All maximum atomic spin moment and gap between filled and empty levels values in the following table come from HSEsol calculations in VASP. The table covers 8 point defects in crystals that contain zirconium. The crystal structures come from an earlier relaxation with r2SCAN.

```
crystal	crystal structure	defect	max. spin moment of an atom (μB)	gap between filled and empty levels (eV)
Zr2HfTiO8	I-42m	H-doped, cell of 24 atoms	0.861	2.140
ZrO2	P4_2/nmc	Nb-doped, cell of 24 atoms	0.840	1.467
ZrZnF6	Fm-3m	16.7% O	0.794	0.000
Zr3GeO8	I-42m	Ta-doped, cell of 24 atoms	0.687	1.220
ZrPtSe2S2	–	8.33% I, sheet	0.267	0.826
Zr3Ge3N8	C2	Ga-doped, cell of 28 atoms	0.259	0.280
Zr3HfO8	P-42m	16.7% Y	0.074	0.000
ZrSeS	–	Se vacancy, sheet, cell of 35 atoms	0.000	0.147
```

On the whole, gap between filled and empty levels rises with maximum atomic spin moment in this table, though not in every case. Not every pair fits. The gap between filled and empty levels of ZrZnF6 with 16.7% O is smaller than that of Ga-doped Zr3Ge3N8 (0.000 eV against 0.280 eV), although the maximum atomic spin moment of ZrZnF6 with 16.7% O is larger (0.794 μB against 0.259 μB). I split the table into the 4 crystals that contain oxygen and the remaining ones. Their mean gaps between filled and empty levels are 1.207 eV and 0.313 eV.